Using SevenNet and the SevenNet-l3i5 method, we computed the elastic constant C44, longitudinal speed of sound and minimum optical phonon frequency for 18 crystals that contain manganese, and the table gathers them in one place.

```
crystal             C44 (GPa)  longitudinal speed of sound (km/s)  min. optical phonon at Γ (cm⁻¹)
MnCo4Ni3 (P-4m2)        132.9                                 5.7                           129.32
MnNiP2 (P-3m1)           99.2                                 6.1                           126.42
Ca2TiMnO6 (Fm-3m)        87.6                                 8.4                          -201.89
MnFeNi3Pt3 (P-4m2)       86.2                                 4.9                            59.38
MnGa2O4 (spinel)         74.2                                 6.6                           114.27
MnCrAs2 (P-3m1)          69.5                                 5.1                           118.03
Mn6AlSi (Pm-3)           67.8                                 6.8                           121.52
Ti2MnIr (P4/mmm)         62.0                                 4.9                           113.82
Mn2SiO4 (spinel)         61.2                                 7.3                            62.81
TaMnAlIr (F-43m)         60.6                                 4.0                            68.08
MnNi9Pt2 (P-3m1)         56.1                                 5.0                            76.52
MnZn2Cu (P4/mmm)         43.5                                 4.4                           101.30
MnNiBi2 (P-3m1)          39.2                                 3.3                            83.79
Mn2HgIr4Ge (R-3m)        34.2                                 3.4                            48.99
Na2MnZnO4 (P-6m2)        33.0                                 5.0                           -64.64
Mn2Co4HgGe (R-3m)        32.8                                 4.8                            63.13
MnCd4S5 (P3m1)           12.4                                 4.1                            15.79
Mn2Cd2Te3Se (P3m1)        6.9                                 3.1                            26.46
```

The highest longitudinal speed of sound belongs to Ca2TiMnO6 (8.4 km/s), while Mn2Cd2Te3Se has the lowest (3.1 km/s). There is a general tendency in the table for a higher elastic constant C44 to go along with a higher longitudinal speed of sound. The tendency does not hold everywhere. Compared with Mn2SiO4, MnFeNi3Pt3 has a higher elastic constant C44 (86.2 GPa against 61.2 GPa) but a lower longitudinal speed of sound (4.9 km/s against 7.3 km/s). The 4 crystals that contain oxygen have a mean longitudinal speed of sound of 6.8 km/s, while the rest average 4.7 km/s. The table gives the phonon frequencies of the structure. Where a frequency appears with a minus sign, it is in fact imaginary, and the structure in this form is unstable. One limitation applies throughout: calculations like these do not establish that each crystal can be made, and some are purely hypothetical.